Crystals that contain ruthenium: elastic constant C33 and shear modulus

Here are 12 crystals that contain ruthenium, with their elastic constant C33 and shear modulus as calculated with SevenNet-l3i5 using SevenNet.

| crystal | structure | C33 (GPa) | shear modulus (GPa) |
|---|---|---|---|
| TiRuCN | P4/mmm | 561 | 65.7 |
| IrRu | P-3m1 | 510 | 98.5 |
| PtRu5 | R32 | 438 | 71.6 |
| TiTaRu2 | P4/mmm | 301 | 47.6 |
| Al2Co3Ru3 | P-6m2 | 298 | 34.1 |
| NbRuPb2O6 | P4/mmm | 292 | 62.9 |
| NaLaRu2O6 | P4/mmm | 248 | 45.4 |
| CuAgIrRu | P4mm | 228 | 64.7 |
| La2AlRuO6 | R-3 | 222 | 43.4 |
| Fe2RuSbO6 | R3 | 207 | 54.3 |
| Fe2RuBiO6 | R3 | 164 | 39.6 |
| FeRuBi2O6 | R3 | 101 | 37.4 |

As a rule, shear modulus and elastic constant C33 rise together in this table. Not every pair fits. With a shear modulus of 54.3 GPa, Fe2RuSbO6 is ahead of Al2Co3Ru3 at 34.1 GPa, but its elastic constant C33 of 207 GPa is lower than the 298 GPa of Al2Co3Ru3.

Also at odds with the tendency are CuAgIrRu and TiTaRu2. Of the two, CuAgIrRu has the higher shear modulus, at 64.7 GPa against 47.6 GPa for TiTaRu2, and yet its elastic constant C33 of 228 GPa is lower than the 301 GPa of TiTaRu2. IrRu tops the list for shear modulus with 98.5 GPa, while Al2Co3Ru3 comes last with 34.1 GPa. In shear modulus, TiRuCN and CuAgIrRu hardly differ (65.7 GPa and 64.7 GPa), yet the elastic constant C33 of TiRuCN is 561 GPa while that of CuAgIrRu is 228 GPa.